Collected here are the density of states near the Fermi level and work function of 17 films with (100) faces. None of the values is taken from experiment, since each was obtained in an r2SCAN calculation with VASP 6.6.1. All calculations start from crystal structures that had been relaxed beforehand with PBE.

```
crystal          crystal structure                     film  DOS within 0.2 eV of the Fermi level (states/eV per atom)  work function (eV)
HgPtPb4(100)                  I422                    7.6 Å                                                      0.470                 3.9
HfSiTe(100)                 P4/nmm                    9.1 Å                                                      0.515                 4.3
NiRuGe2(100)                  P2_1                    4.8 Å                                                      0.411                 4.5
AlCoCu(100)                   I4mm                    4.3 Å                                                      1.075                 4.1
TiIrSi2(100)                Pmn2_1                    3.9 Å                                                      0.902                 4.8
CaPd2Ge2(100)               I4/mmm                    8.7 Å                                                      0.527                 4.1
CaCu2Si2(100)               I4/mmm                    4.1 Å                                                      0.540                 3.8
TiSi2(100)                    Cmcm                    3.5 Å                                                      1.047                 4.5
LaRh2As2(100)               P4/nmm                    8.7 Å                                                      0.440                 4.0
HfTiSi2Ge2(100)                 C2                    4.4 Å                                                      0.586                 4.3
TiCoSi(100)                   Pnma                   12.2 Å                                                      0.860                 4.9
TaNbN(100)                  P4/nmm                    4.7 Å                                                      0.744                 3.8
Ni3Mo(100)                    Pmmn                    4.2 Å                                                      0.826                 5.1
TiCu(100)                     Pnma                    7.8 Å                                                      1.327                 3.6
Zr9Si4As2(100)                   –  11 Å, As at the surface                                                      0.865                 3.7
Nb2CN(100)                    Imm2                    4.5 Å                                                      0.720                 3.9
Si5Ge3C2(100)                I-4m2                    5.4 Å                                                      0.371                 5.1
```

At the upper end of the density of states near the Fermi level values stands TiCu(100) with 1.327 states/eV per atom, and at the lower end stands Si5Ge3C2(100) with 0.371 states/eV per atom. Across this table, the work function and the density of states near the Fermi level show no clear relation to each other. Averaged over the 4 crystals that contain germanium, the density of states near the Fermi level comes to 0.474 states/eV per atom, compared with 0.795 states/eV per atom for the others.